### Computed volume per atom and effective electron mass of crystals of space group C2

We compute the volume per atom and effective electron mass of 8 crystals of space group C2 with LDA, using CP2K, and collect the results in the table.

| crystal | volume per atom (Å³) | electron mass (mₑ) |
|---|---|---|
| SnC3O8 | 9.09 | 0.7 |
| BPS2O2 | 14.35 | 0.6 |
| ScInSi2O7 | 11.46 | 0.5 |
| Ca2SiGeSn2O10 | 12.06 | 0.4 |
| Cd2AsP3 | 21.94 | 0.3 |
| Ga4N3F3 | 10.55 | 0.2 |
| Mg2Ge2As3P | 23.32 | 0.1 |
| Al2Ga4SbAs4P | 22.70 | 0.1 |

A larger volume per atom tends to go with a smaller effective electron mass in this set. One exception involves BPS2O2 and Ga4N3F3. The volume per atom of BPS2O2 is larger (14.35 Å³ against 10.55 Å³), but its effective electron mass is larger (0.6 mₑ against 0.2 mₑ). For the 3 crystals that contain arsenic, the mean volume per atom is 22.65 Å³, while the remaining crystals average 11.50 Å³.